For 20 crystals of space group P4/mmm that contain oxygen, the minimum direct gaps were calculated with PBEsol+U in SIESTA and collected in the table below. Relaxed structures were taken from prior r2SCAN calculations. Mean atomic masses were taken from the formulas, not from the calculations.

```json
[
  {"crystal": "Mg2ZrTiO6", "mean atomic mass (u)": 28.4, "minimum direct gap (eV)": 0.946},
  {"crystal": "BaSn2PbO6", "mean atomic mass (u)": 67.8, "minimum direct gap (eV)": 1.467},
  {"crystal": "Ti2SnPb3O9", "mean atomic mass (u)": 65.3, "minimum direct gap (eV)": 2.067},
  {"crystal": "ZrTiPb2O6", "mean atomic mass (u)": 64.9, "minimum direct gap (eV)": 2.097},
  {"crystal": "Sr3HfSn2O9", "mean atomic mass (u)": 54.9, "minimum direct gap (eV)": 2.109},
  {"crystal": "BaSrTi2O6", "mean atomic mass (u)": 41.7, "minimum direct gap (eV)": 2.132},
  {"crystal": "CaSn2PbO6", "mean atomic mass (u)": 58.1, "minimum direct gap (eV)": 2.228},
  {"crystal": "BaCaTi2O6", "mean atomic mass (u)": 36.9, "minimum direct gap (eV)": 2.230},
  {"crystal": "SrCaTi2O6", "mean atomic mass (u)": 31.9, "minimum direct gap (eV)": 2.301},
  {"crystal": "Ba3HfTi2O9", "mean atomic mass (u)": 55.3, "minimum direct gap (eV)": 2.309},
  {"crystal": "Ba3ZrTi2O9", "mean atomic mass (u)": 49.5, "minimum direct gap (eV)": 2.334},
  {"crystal": "Ba3Ti2SnO9", "mean atomic mass (u)": 51.4, "minimum direct gap (eV)": 2.367},
  {"crystal": "Ca2ZrTiO6", "mean atomic mass (u)": 31.5, "minimum direct gap (eV)": 2.386},
  {"crystal": "Sr3HfTi2O9", "mean atomic mass (u)": 45.4, "minimum direct gap (eV)": 2.404},
  {"crystal": "Sr2ZrTiO6", "mean atomic mass (u)": 41.0, "minimum direct gap (eV)": 2.530},
  {"crystal": "CaZr2PbO6", "mean atomic mass (u)": 52.6, "minimum direct gap (eV)": 2.852},
  {"crystal": "CaHf2PbO6", "mean atomic mass (u)": 70.0, "minimum direct gap (eV)": 2.967},
  {"crystal": "BaSrZr2O6", "mean atomic mass (u)": 50.3, "minimum direct gap (eV)": 3.160},
  {"crystal": "Sr3Zr2HfO9", "mean atomic mass (u)": 51.2, "minimum direct gap (eV)": 3.584},
  {"crystal": "BaSrHf2O6", "mean atomic mass (u)": 67.8, "minimum direct gap (eV)": 3.609}
]
```

Across these crystals, the mean atomic mass and the minimum direct gap varied without any clear relation to each other.